Band gap, maximum zone-centre phonon frequency without LO shift and minimum optical phonon frequency of crystals of space group C2/m that contain nitrogen, calculated values

For 6 crystals of space group C2/m that contain nitrogen, the band gap, maximum zone-centre phonon frequency without LO shift and minimum optical phonon frequency listed here were obtained from calculations with PBEsol, carried out in VASP.

| crystal | band gap (eV) | max. phonon at Γ, no LO shift (cm⁻¹) | min. optical phonon at Γ (cm⁻¹) |
|---|---|---|---|
| YSc2Ga3N6 | 0.00 | 618.7 | −186.14 |
| Hf3C2N | 0.00 | 697.4 | 122.31 |
| ThCN | 1.33 | 1848.8 | 93.10 |
| TaAlN2O | 1.23 | 879.3 | −70.57 |
| Sc2Al2InN5 | 1.70 | 698.4 | 161.41 |
| CaMgC2N4 | 3.50 | 2107.0 | 170.24 |

As a rule, the band gap and the maximum zone-centre phonon frequency without LO shift rise together in this table, although individual crystals may depart from this. The tendency does not hold for Sc2Al2InN5 and ThCN. With a band gap of 1.70 eV, Sc2Al2InN5 lies above ThCN at 1.33 eV, yet the maximum zone-centre phonon frequency without LO shift of Sc2Al2InN5 is lower, with 698.4 cm⁻¹ against 1848.8 cm⁻¹.

The table lists phonon frequencies, with imaginary frequencies entered as negative numbers. Any such entry signifies that the structure is not stable as it stands.